The table below lists the maximum atomic spin moment and density of states near the Fermi level of 9 crystals of three elements, calculated with r2SCAN in the unnamed plane-wave code. These values were computed on structures that had already been relaxed with PBE.

| crystal | structure | max. spin moment of an atom (μB) | DOS within 0.2 eV of the Fermi level (states/eV per atom) |
|---|---|---|---|
| Zn2Cu3O5 | R-3m | 0.64 | 0.434 |
| TiVO4 | Imm2 | 0.83 | 0.191 |
| VBiO3 | R3m | 1.50 | 0.431 |
| MnAl2Co | P4/mmm | 2.79 | 0.342 |
| FeCoNi | P3m1 | 2.89 | 0.954 |
| Fe4Co3Ni | Im-3m | 3.10 | 0.788 |
| Fe3Co2Ni | P4/mmm | 3.13 | 0.807 |
| FeNi4Pt2 | R-3m | 3.16 | 1.028 |
| MnFe7N2 | P4/mmm | 3.78 | 0.544 |

Crystals with a higher density of states near the Fermi level mostly have a larger maximum atomic spin moment as well. FeCoNi and MnFe7N2 go against this. The density of states near the Fermi level of FeCoNi is higher (0.954 states/eV per atom against 0.544 states/eV per atom), but its maximum atomic spin moment is smaller than that of MnFe7N2 (2.89 μB against 3.78 μB). Of all the crystals here, FeNi4Pt2 has the highest density of states near the Fermi level (1.028 states/eV per atom), while TiVO4 has the lowest (0.191 states/eV per atom).